Each of the 8 films with (110) faces below is given with its electron affinity and band gap. These were calculated with PBE in GPAW 26.7.0. Before these calculations, all crystal structures had been relaxed with r2SCAN.

```json
[
  {"crystal": "K2SiF6(110)", "crystal structure": "Fm-3m", "film": "5.7 Å", "electron affinity (eV)": 1.402, "band gap (eV)": 6.8},
  {"crystal": "NaNO2(110)", "crystal structure": "Imm2", "film": "9.1 Å", "electron affinity (eV)": 3.129, "band gap (eV)": 2.5},
  {"crystal": "GaN(110)", "crystal structure": "zinc blende", "film": "6.4 Å", "electron affinity (eV)": 4.060, "band gap (eV)": 1.7},
  {"crystal": "PbSe(110)", "crystal structure": "rock salt", "film": "8.8 Å", "electron affinity (eV)": 3.309, "band gap (eV)": 1.1},
  {"crystal": "Ag4WO4(110)", "crystal structure": "I4/mmm", "film": "9.9 Å", "electron affinity (eV)": 3.795, "band gap (eV)": 1.0},
  {"crystal": "AlSb(110)", "crystal structure": "zinc blende", "film": "8.7 Å", "electron affinity (eV)": 3.878, "band gap (eV)": 0.8},
  {"crystal": "CdO(110)", "crystal structure": "zinc blende", "film": "5.4 Å", "electron affinity (eV)": 4.720, "band gap (eV)": 0.8},
  {"crystal": "GaP(110)", "crystal structure": "zinc blende", "film": "5.8 Å", "electron affinity (eV)": 4.898, "band gap (eV)": 0.5}
]
```

The electron affinity ranges from 1.402 eV for K2SiF6(110) to 4.898 eV for GaP(110). Crystals with a larger electron affinity mostly have a smaller band gap. An exception is GaN(110). It has a larger electron affinity than Ag4WO4(110) (4.060 eV and 3.795 eV), yet a larger band gap (1.7 eV and 1.0 eV).